The following table holds calculated values of the minimum direct gap and effective electron mass for 12 crystals that contain selenium. The calculations were done with r2SCAN in GPAW 26.7.0. Unlike the other columns, the mean atomic mass follows from the formula and not from the calculations.

```
crystal               minimum direct gap (eV)  electron mass (mₑ)  mean atomic mass (u)
Cd4TeSe3 (Cm)                           0.822               0.090                101.77
CdSe (zinc blende)                      1.024               0.093                 95.69
Bi3AsTe5Se (Cm)                         0.742               0.147                141.88
Ge2Bi2Se5 (Cm)                          0.602               0.166                106.45
Mg3Cd3Te5Se (P3m1)                      1.199               0.174                 93.93
BeCd2SeS2 (P3m1)                        1.417               0.178                 62.82
MgPb4Se2S3 (Cm)                         1.325               0.237                110.72
Tl3AsSe2S (Cm)                          0.944               0.360                125.44
Li2Se (antifluorite)                    4.035               0.374                 30.95
ZrSnPb2Se6 (Cm)                         1.200               0.611                109.82
ZrSnSe2S2 (P-4)                         1.474               0.648                 72.00
GeSeS (I2_12_12_1)                      2.300               0.694                 61.22
```

The minimum direct gap and the effective electron mass broadly rise together: the crystals with a larger minimum direct gap mostly have a larger effective electron mass. An exception is seen with Cd4TeSe3 and Ge2Bi2Se5: Cd4TeSe3 has the larger minimum direct gap (0.822 eV against 0.602 eV), yet its effective electron mass (0.090 mₑ) is smaller than that of Ge2Bi2Se5 (0.166 mₑ).